Table of mean nearest-neighbour distance, band gap and density for crystals that contain tellurium

Here we compare 8 crystals that contain tellurium. For each one the table gives the mean nearest-neighbour distance, band gap and density. The values come from N12-SX calculations in VASP 6.6.1.

| crystal | mean nearest-neighbour distance (Å) | band gap (eV) | density (g/cm³) |
|---|---|---|---|
| ZnTe (rock salt) | 2.8386 | 0.000 | 7.0 |
| InTe (rock salt) | 3.0898 | 0.000 | 6.8 |
| KLiMgTe2 (I-4m2) | 2.9994 | 3.126 | 3.5 |
| KLiCdTe2 (I-4m2) | 3.0404 | 2.252 | 4.4 |
| KLiHgTe2 (I-4m2) | 3.0463 | 1.360 | 5.4 |
| AlTe (rock salt) | 2.8744 | 0.000 | 5.4 |
| BiTe (rock salt) | 3.2095 | 0.000 | 8.5 |
| KLiZnTe2 (I-4m2) | 2.9193 | 2.425 | 4.3 |

The series KLiZnTe2 2.425 eV, KLiCdTe2 2.252 eV, KLiHgTe2 1.360 eV changes one element down a group. The band gap shrinks at every step. Crystals with a larger band gap mostly have a lower density. The 4 crystals that contain potassium have a mean band gap of 2.291 eV. The others have a mean of 0.000 eV.